Crystals of space group C2 compared by Poisson's ratios

We ran PBEsol calculations in GPAW 26.7.0 for 16 crystals of space group C2, and the table gives their Poisson's ratios. Mean atomic masses are listed for reference. They follow from the formula alone.

| crystal | Poisson's ratio | mean atomic mass (u) |
|---|---|---|
| GeC3O8 | 0.1765 | 19.7 |
| ScInSi2O7 | 0.3219 | 29.8 |
| V2ZnCdO7 | 0.3902 | 35.6 |
| Ge2SnO6 | 0.2947 | 40.0 |
| Zn2Si2AsP3 | 0.2528 | 44.3 |
| LaYNb2O8 | 0.3151 | 45.1 |
| ZnBeGe2As2P2 | 0.2358 | 53.9 |
| Al3GaRu2 | 0.2549 | 58.8 |
| Ga2Cu2TeS3 | 0.3157 | 61.3 |
| Mg2Ge2SbAs2P | 0.3163 | 62.1 |
| SiGeSn2Se4S4 | 0.2504 | 65.2 |
| Ga4Ag2As2SeS3 | 0.3436 | 68.3 |
| Ga4Ag2As2Se3S | 0.3430 | 76.1 |
| Nb6As5P | 0.2663 | 80.3 |
| Ga3In2As5 | 0.2678 | 81.3 |
| Ga2CuAgTe2Se2 | 0.3315 | 90.5 |

For these crystals, the mean atomic mass and the Poisson's ratio show no evident connection. Of the crystals in the table, 3 contain silver. Their mean Poisson's ratio is 0.3394, and that of the others is 0.2814.